# Crystals with the wurtzite structure: calculated lattice parameter a and band gap

The table below lists the lattice parameter a and band gap of 8 crystals with the wurtzite structure, which I calculated with AM05 in ABINIT. Unlike the other columns, the mean atomic mass came from the formula alone.

```
crystal  a (Å)  band gap (eV)  mean atomic mass (u)
MgTe     4.579          2.457                    76
SiSn     4.231          0.153                    73
CdS      4.138          1.168                    72
BeTe     3.960          2.167                    68
InN      3.543          0.000                    64
BeSe     3.622          3.182                    44
BeS      3.417          3.535                    21
BeO      2.694          7.614                    13
```

Crystals with a higher mean atomic mass mostly had a larger lattice parameter a as well. This did not hold for InN compared with BeSe. With a higher mean atomic mass of 64 u against 44 u, InN still had a smaller lattice parameter a, 3.543 Å against 3.622 Å.

Taking only the 4 crystals that contain beryllium, I got a mean lattice parameter a of 3.423 Å. The others gave a mean of 4.123 Å. With only one element replaced by the next one down its group, the lattice parameter a went up each time (BeO 2.694 Å, BeS 3.417 Å, BeSe 3.622 Å, BeTe 3.960 Å). Of all the crystals in the table, MgTe came out with the largest lattice parameter a, 4.579 Å, while BeO came out with the smallest lattice parameter a, 2.694 Å.